This page collects calculated volume per atom, formation energy and density for 7 crystals of space group P-3m1. The calculations used SevenNet-0 as implemented in SevenNet. The mean atomic mass is not a calculated result. It follows from the formula.

| crystal | volume per atom (Å³) | formation energy (eV/atom) | density (g/cm³) | mean atomic mass (u) |
|---|---|---|---|---|
| Zr2ZnCu3 | 15.964 | -0.1403 | 7.60 | 73 |
| AlCoRh2 | 13.131 | -0.2717 | 9.22 | 73 |
| NdAuPb | 28.391 | -0.5191 | 10.69 | 183 |
| Cs3SnPb2I9 | 51.466 | -1.1254 | 4.46 | 138 |
| Ba3Ru2SnO9 | 13.943 | -1.8935 | 6.96 | 58 |
| Sr3SeO2 | 21.585 | -2.4029 | 4.79 | 62 |
| Zr2NbO6 | 11.091 | -2.9704 | 6.18 | 41 |

Of all entries, Cs3SnPb2I9 reaches the largest volume per atom with 51.466 Å³, while Zr2NbO6 stays at 11.091 Å³, the smallest value listed. The mean atomic mass and the volume per atom tend to rise together: where the mean atomic mass is higher, the volume per atom is usually larger. AlCoRh2 and Sr3SeO2 break the pattern. AlCoRh2 has the higher mean atomic mass, 73 u to 62 u, but its volume per atom is smaller, 13.131 Å³ to 21.585 Å³.